For each of 12 crystals that contain oxygen, the table gives effective hole mass and band gap. The values come from calculations with AM05, carried out in SIESTA 5.4.2. Structures: relaxed with PBEsol prior to the calculations reported here.

| crystal | structure | hole mass (mₑ) | band gap (eV) |
|---|---|---|---|
| HfTiPb2O6 | P4/mmm | 0.4 | 1.6 |
| TaInO4 | P2/c | 2.0 | 3.5 |
| ZrTiPb2O6 | P4/mmm | 0.4 | 1.7 |
| Sr2NbGaO6 | P4/mmm | 1.3 | 0.7 |
| ZrTiPb2O6 | Fm-3m | 0.4 | 2.3 |
| BaAlGaCl2O3 | P-62c | 0.9 | 3.2 |
| LuV2BiO8 | I-4 | 1.5 | 2.3 |
| Ag3AsO3 | R3c | 1.2 | 1.9 |
| TaVO5 | P2_1/m | 2.5 | 1.5 |
| LaLuO3 | P3m1 | 1.1 | 4.1 |
| HfSi2SnO8 | Pm | 1.7 | 2.1 |
| TiGeN2O | Cc | 1.9 | 2.5 |

In this set, the band gap shows no clear dependence on the effective hole mass. The largest band gap in the table belongs to LaLuO3 (4.1 eV), the smallest band gap to Sr2NbGaO6 (0.7 eV).